Phosphorus-doped crystals: change in volume per atom and distance to the site's neighbours

The table lists change in volume per atom and distance to the site's neighbours for 10 phosphorus-doped crystals. All values were calculated with PBEsol in the unnamed plane-wave code.

```json
[
  {"crystal": "YB6", "crystal structure": "Pm-3m", "defect": "P-doped, cell of 56 atoms", "change in volume (%)": 2.82, "mean distance to neighbours (Å)": 1.88},
  {"crystal": "Cd2SO", "crystal structure": "Cmmm", "defect": "P-doped, +0.5% biaxial strain in the (110) plane, cell of 32 atoms", "change in volume (%)": 0.05, "mean distance to neighbours (Å)": 2.53},
  {"crystal": "InSe", "crystal structure": "Pnnm", "defect": "P-doped, cell of 32 atoms", "change in volume (%)": -2.52, "mean distance to neighbours (Å)": 2.58},
  {"crystal": "Y4HfN5", "crystal structure": "I4/m", "defect": "P-doped, cell of 30 atoms", "change in volume (%)": 3.48, "mean distance to neighbours (Å)": 2.55},
  {"crystal": "TiFe4Si3", "crystal structure": "P4/mmm", "defect": "P-doped, cell of 32 atoms", "change in volume (%)": -0.19, "mean distance to neighbours (Å)": 2.34},
  {"crystal": "PbSbS2Br", "crystal structure": "C2/m", "defect": "P-doped, cell of 30 atoms", "change in volume (%)": -0.60, "mean distance to neighbours (Å)": 2.73},
  {"crystal": "HfS2", "crystal structure": "I4_1/amd", "defect": "P-doped, cell of 24 atoms", "change in volume (%)": -0.70, "mean distance to neighbours (Å)": 2.56},
  {"crystal": "Si", "crystal structure": "C2/m", "defect": "P-doped, cell of 32 atoms", "change in volume (%)": -0.70, "mean distance to neighbours (Å)": 2.33},
  {"crystal": "BeTe", "crystal structure": "zinc blende", "defect": "P-doped, cell of 54 atoms", "change in volume (%)": -1.48, "mean distance to neighbours (Å)": 2.15},
  {"crystal": "SiGe9", "crystal structure": "I-4", "defect": "P-doped, cell of 40 atoms", "change in volume (%)": 1.02, "mean distance to neighbours (Å)": 2.42}
]
```

Of all entries, P-doped Y4HfN5 shows the largest change in volume per atom (3.48 %) and P-doped InSe the smallest (−2.52 %). No clear link between distance to the site's neighbours and change in volume per atom appears here. P-doped Y4HfN5 and P-doped HfS2 have nearly the same distance to the site's neighbours, 2.55 Å and 2.56 Å. Their change in volume per atom differs clearly: 3.48 % against −0.70 %.